Using VASP with PBE, we obtained the minimum direct gap and mean nearest-neighbour distance of 11 crystals of space group Pmn2_1, listed in the table below.

\begin{tabular}{lrr}
\hline
crystal & minimum direct gap (eV) & mean nearest-neighbour distance (Å) \\
\hline
ZnCdTe2 & 0.7 & 2.72 \\
HgSO4 & 1.6 & 1.62 \\
Li2AlAgN2 & 0.4 & 2.00 \\
Ga2AsP & 0.8 & 2.41 \\
PbSO4 & 4.1 & 1.66 \\
TiSnO4 & 1.7 & 2.01 \\
Ca2SeSO6 & 4.3 & 1.79 \\
CaSO4 & 6.0 & 1.62 \\
Al3AsP2 & 1.3 & 2.40 \\
CsClO3 & 5.3 & 1.87 \\
CdPbSe2 & 1.3 & 2.77 \\
\hline
\end{tabular}

The table shows a tendency for the minimum direct gap to drop as the mean nearest-neighbour distance rises. Compare CsClO3 and HgSO4: the mean nearest-neighbour distance is 1.87 Å for CsClO3 and 1.62 Å for HgSO4, while the minimum direct gap is 5.3 eV and 1.6 eV. Against the tendency, the minimum direct gap of CsClO3 is larger.